### A computational survey of mean nearest-neighbour distance and band gap in crystals that contain zinc

Here I report calculated mean nearest-neighbour distance and band gap for 12 crystals that contain zinc. All values come from vdW-DF-cx calculations carried out in SIESTA.

```
crystal           mean nearest-neighbour distance (Å)  band gap (eV)
ZnPb2Te3 (P-3m1)                                3.078           0.00
ZnCdTe2 (P3m1)                                  2.715           0.80
Zn6Mo (Fm-3m)                                   2.672           0.00
ZnHgTeSe (R3m)                                  2.573           0.00
CaZnCu4 (Cmmm)                                  2.569           0.00
Mg5Zn3Se7S (R3m)                                2.520           1.70
ZnCd2SeS2 (Imm2)                                2.441           1.18
Zn2SeS (R3m)                                    2.357           1.59
Cu2ZnSnS4 (I-4)                                 2.320           0.16
InGaZnO4 (R3m)                                  2.003           1.18
ZnGeO2 (Cmc2_1)                                 1.946           1.20
ZnWO4 (P2/c)                                    1.885           2.79
```

I find a similar band gap for ZnCd2SeS2 and ZnGeO2, 1.18 eV against 1.20 eV, while the mean nearest-neighbour distance separates them clearly, 2.441 Å against 1.946 Å. In general, the mean nearest-neighbour distance is smaller where the band gap is larger, although the trend is not strict.

An exception: Mg5Zn3Se7S has a larger band gap than InGaZnO4 (1.70 eV against 1.18 eV), yet its mean nearest-neighbour distance of 2.520 Å is larger than the 2.003 Å of InGaZnO4. The 3 crystals that contain oxygen have a mean band gap of 1.72 eV, against 0.60 eV for the rest. Some of these crystals exist only on paper, and calculations like mine do not show whether all of them can be made.